# Computed density, minimum direct gap and volume per atom of crystals that contain cobalt

Let's look at 9 crystals that contain cobalt. We use CP2K with PBE to calculate their density, minimum direct gap and volume per atom, and the table sums them up.

| crystal | density (g/cm³) | minimum direct gap (eV) | volume per atom (Å³) |
|---|---|---|---|
| CoF2 (rutile) | 4.45 | 0.87 | 12.1 |
| NaCoO2 (R3m) | 4.78 | 0.94 | 9.9 |
| NaCoO2 (P-3m1) | 4.76 | 0.98 | 9.9 |
| Zr2Co2BiSb (R3m) | 8.90 | 1.00 | 19.6 |
| LiCoO2 (R-3m) | 4.90 | 1.07 | 8.3 |
| LiCoO2 (P6_3mc) | 4.87 | 1.08 | 8.3 |
| TiCoSb (half-Heusler) | 7.34 | 1.72 | 17.2 |
| ZrCoP (half-Heusler) | 6.45 | 1.99 | 15.5 |
| TiCoAs (half-Heusler) | 6.81 | 1.99 | 14.8 |

The table shows a clear tendency. Crystals whose density is higher mostly have a minimum direct gap that is larger too. One exception shows up with Zr2Co2BiSb and ZrCoP: Zr2Co2BiSb has the higher density (8.90 g/cm³ against 6.45 g/cm³), and still its minimum direct gap is smaller, 1.00 eV against 1.99 eV. The 4 crystals that contain oxygen have a mean minimum direct gap of 1.02 eV, and the others have one of 1.51 eV.